**Table of band gap, mean nearest-neighbour distance and electron affinity for films with (11-20) faces that contain oxygen**

The table lists band gap, mean nearest-neighbour distance and electron affinity for 6 films with (11-20) faces that contain oxygen, calculated with PBEsol in CP2K.

| crystal | crystal structure | film | band gap (eV) | mean nearest-neighbour distance (Å) | electron affinity (eV) |
|---|---|---|---|---|---|
| MgO2(11-20) | R-3m | 4.8 Å | 1.721 | 1.667 | 2.57 |
| Rb3Sr3Se2C3O7F3(11-20) | – | 8 Å, Se at the surface | 2.745 | 1.895 | 2.19 |
| RbSrCO3F(11-20) | – | 8 Å, O at the surface | 3.635 | 1.844 | 1.70 |
| Rb3Sr3C3S2O7F3(11-20) | – | 8 Å, S at the surface | 3.162 | 1.882 | 2.04 |
| SrTa2O6(11-20) | P-31m | 10.6 Å | 4.317 | 1.967 | 3.51 |
| CdO(11-20) | wurtzite | 5.5 Å | 0.878 | 2.139 | 5.01 |

Where the mean nearest-neighbour distance is larger, the electron affinity is usually larger too. An exception: Rb3Sr3C3S2O7F3(11-20) has the larger mean nearest-neighbour distance (1.882 Å against 1.667 Å for MgO2(11-20)) but a smaller electron affinity (2.04 eV against 2.57 eV). Values of mean nearest-neighbour distance run from 1.667 Å (MgO2(11-20)) up to 2.139 Å (CdO(11-20)).